# Zinc-doped crystals: calculated distance to the site's neighbours and change in volume per atom

The distance to the site's neighbours and change in volume per atom given below for 15 zinc-doped crystals were obtained from PET-OMAD-S calculations performed with UPET 0.3.1.

```
crystal    crystal structure                                                               defect  mean distance to neighbours (Å)  change in volume (%)
LaOs4As12               Im-3                                           Zn-doped, cell of 34 atoms                            2.587                 0.355
ZrSi2                   Cmcm  Zn-doped, +1.2% biaxial strain in the (001) plane, cell of 30 atoms                            2.740                 0.128
NiSi2                   Immm    Zn-doped, +2% biaxial strain in the (110) plane, cell of 24 atoms                            2.420                -0.037
Ir                       fcc                                           Zn-doped, cell of 27 atoms                            2.706                -0.174
Ti3AlC                 Pm-3m                                           Zn-doped, cell of 40 atoms                            2.917                -0.177
Re                       hcp                                           Zn-doped, cell of 36 atoms                            2.755                -0.271
TiTaAl4                 Amm2                                           Zn-doped, cell of 36 atoms                            2.786                -0.290
AlGaSbP                  R3m                                           Zn-doped, cell of 28 atoms                            2.478                -0.545
Nb3In                  Pm-3n                                           Zn-doped, cell of 32 atoms                            2.867                -1.022
CdS                rock salt                                           Zn-doped, cell of 32 atoms                            2.591                -1.157
In2Pt           antifluorite                                           Zn-doped, cell of 24 atoms                            2.714                -1.205
InSb             zinc blende                                           Zn-doped, cell of 32 atoms                            2.639                -1.369
GaInBi2                 R-3m                                           Zn-doped, cell of 28 atoms                            2.910                -1.460
GaInAu          half-Heusler                                           Zn-doped, cell of 24 atoms                            2.625                -1.888
Ga2InSb3                P3m1                                           Zn-doped, cell of 24 atoms                            2.596                -2.139
```

For the crystals considered here, knowing the distance to the site's neighbours gives little indication of the change in volume per atom. The mean change in volume per atom is -1.514 % for the 6 crystals that contain indium and -0.241 % for those that do not.